Results for films that contain copper: band gap and electron affinity

The following table holds calculated band gap and electron affinity for 7 films that contain copper. The calculations used rSCAN and were run in GPAW. Before these calculations, the structures were relaxed with PBEsol.

```
crystal	crystal structure	film	band gap (eV)	electron affinity (eV)
BaCu2S2(100)	I4/mmm	3.9 Å	0.58	1.64
GaInCu2O4(10-10)	P-3m1	13.6 Å	0.61	4.51
CuH(11-20)	wurtzite	7.1 Å	0.98	3.69
CuAsS(010)	Pnma	5.6 Å	1.08	4.06
InCuTeS(11-20)	R3m	4.2 Å	1.35	3.91
GaCuSe2(110)	I-42d	7.9 Å	1.39	3.99
CuCl(11-20)	wurtzite	9.3 Å	1.65	3.76
```

The electron affinity ranges from 1.64 eV for BaCu2S2(100) to 4.51 eV for GaInCu2O4(10-10). Knowing the electron affinity of a crystal here says little about its band gap. Taking the 3 crystals that contain sulfur as a group, their mean electron affinity is 3.20 eV, against 3.99 eV for all others. A nearly equal electron affinity, 3.69 eV for CuH(11-20) and 3.76 eV for CuCl(11-20), does not mean a similar band gap. The values are 0.98 eV and 1.65 eV.